The table lists the lattice parameter c, mean nearest-neighbour distance and density of 10 crystals of space group P-31m, calculated with CHGNet 0.3.0 in the chgnet package. Values of mean atomic mass follow from each formula and are not outputs of the calculations.

| crystal | mean atomic mass (u) | c (Å) | mean nearest-neighbour distance (Å) | density (g/cm³) |
|---|---|---|---|---|
| Li2ZrF6 | 24 | 4.708 | 2.05 | 3.46 |
| NiP2O6 | 24 | 4.452 | 1.75 | 4.61 |
| Ti6O | 43 | 4.825 | 2.09 | 4.63 |
| CaSb2O6 | 42 | 5.074 | 2.07 | 5.06 |
| SrSb2O6 | 47 | 5.378 | 2.08 | 5.29 |
| BaSb2O6 | 53 | 5.775 | 2.10 | 5.42 |
| PbSb2O6 | 61 | 5.440 | 2.09 | 6.65 |
| Sn6O | 104 | 5.325 | 2.52 | 6.97 |
| Hf6O | 155 | 5.123 | 2.26 | 13.16 |
| Ta2N | 125 | 4.921 | 2.15 | 15.46 |

Crystals with a larger mean nearest-neighbour distance mostly have a higher mean atomic mass as well, though not without exception. Compare Ti6O and SrSb2O6: the mean nearest-neighbour distance is 2.09 Å for Ti6O and 2.08 Å for SrSb2O6, yet the mean atomic mass of Ti6O, 43 u, is lower than that of SrSb2O6, 47 u.